## Calculated band gap, formation energy and volume per atom of crystals that contain phosphorus

For 17 crystals that contain phosphorus I ran HSE06 calculations in the unnamed plane-wave code. The table shows the resulting band gap, formation energy and volume per atom. I didn't compute the mean atomic mass. It is simply worked out from the formula.

```
crystal         structure  band gap (eV)  mean atomic mass (u)  formation energy (eV/atom)  volume per atom (Å³)
Ca2PN3               Cmce           3.89                  25.5                      -1.175                  12.5
ZnAlPS                R3m           3.02                  38.8                      -0.861                  20.2
Nb2V2Si4As3P         I4mm           0.00                  54.6                      -0.624                  14.7
Ta2V2Si4AsP3         I4mm           0.00                  62.0                      -0.618                  14.2
Al3AgAsPTe2    I2_12_12_1           1.37                  68.7                      -0.544                  25.9
Al2Ga4As3P3          P3m1           1.82                  54.2                      -0.530                  21.7
AlGa3As3P            Pmm2           1.81                  61.5                      -0.516                  22.3
Zn2GaPN4              I-4           3.86                  35.9                      -0.513                  10.6
Zn3In3As2PTe3          Cm           1.04                  92.0                      -0.472                  28.3
Ga4SbP3             P-43m           1.09                  61.7                      -0.388                  22.4
InHgPSe               R3m           0.59                 106.3                      -0.338                  27.3
ZnP2               Pna2_1           2.22                  42.4                      -0.324                  20.0
Al2Ga4Sb3P3          P3m1           0.24                  65.9                      -0.304                  24.6
AlGa3Sb3P            Pmm2           0.78                  79.1                      -0.296                  26.6
AgPN2               I-42d           3.38                  41.7                      -0.101                  11.0
Ga3InP4             Pm-3m           0.00                  56.0                       0.037                  17.8
Ga4PN3              Pm-3m           0.00                  44.0                       0.373                  11.3
```

As a rough trend, the entries with a higher mean atomic mass also have a larger volume per atom. It doesn't hold for every pair. For Ta2V2Si4AsP3 I get a mean atomic mass of 62.0 u and a volume per atom of 14.2 Å³, for Al2Ga4As3P3 a mean atomic mass of 54.2 u and a volume per atom of 21.7 Å³, so Ta2V2Si4AsP3 has the higher mean atomic mass but its volume per atom is smaller. A further case is Nb2V2Si4As3P against ZnAlPS. Although Nb2V2Si4As3P has the higher mean atomic mass (54.6 u vs. 38.8 u), the volume per atom of Nb2V2Si4As3P is smaller than that of ZnAlPS, 14.7 Å³ vs. 20.2 Å³. Zn3In3As2PTe3 has the largest volume per atom in the table at 28.3 Å³, and Zn2GaPN4 has the smallest volume per atom at 10.6 Å³.